**Calculated maximum zone-centre phonon frequency without LO shift, shear modulus and formation energy for crystals that contain niobium**

We use the unnamed code to calculate, with PBE, the maximum zone-centre phonon frequency without LO shift, shear modulus and formation energy of 13 crystals that contain niobium. The table collects the results.

```
crystal	structure	max. phonon at Γ, no LO shift (cm⁻¹)	shear modulus (GPa)	formation energy (eV/atom)
NbAlCo2	P4/mmm	336	91.43	-0.355
CaMgNb2P4	P4/mmm	445	60.69	-0.620
Nb2S5	I4/mmm	492	17.70	-0.528
TiNb3N4	Imm2	613	191.82	-1.197
Ba2ZrNbO6	P4/mmm	621	89.15	-3.046
TaNb2C3	P-6m2	628	112.08	-0.213
Sr2TiNbO6	P4/mmm	635	98.72	-3.000
TiNb3C2N2	P-6m2	712	123.68	-0.941
Li2NbBiO6	R-3	722	74.63	-1.857
KScNb2O6	P4/mmm	755	47.52	-2.448
Ca2NbBiO6	Amm2	823	13.22	-2.423
Li2TaNbO6	R3	870	67.52	-2.639
NbPO4	Cmcm	1017	78.80	-2.154
```

The shear modulus ranges from 13.22 GPa for Ca2NbBiO6 to 191.82 GPa for TiNb3N4. The maximum zone-centre phonon frequency without LO shift does not follow the shear modulus in any clear way across these crystals. On average, the shear modulus is 138.07 GPa for the 3 crystals that contain titanium and 65.27 GPa for the others.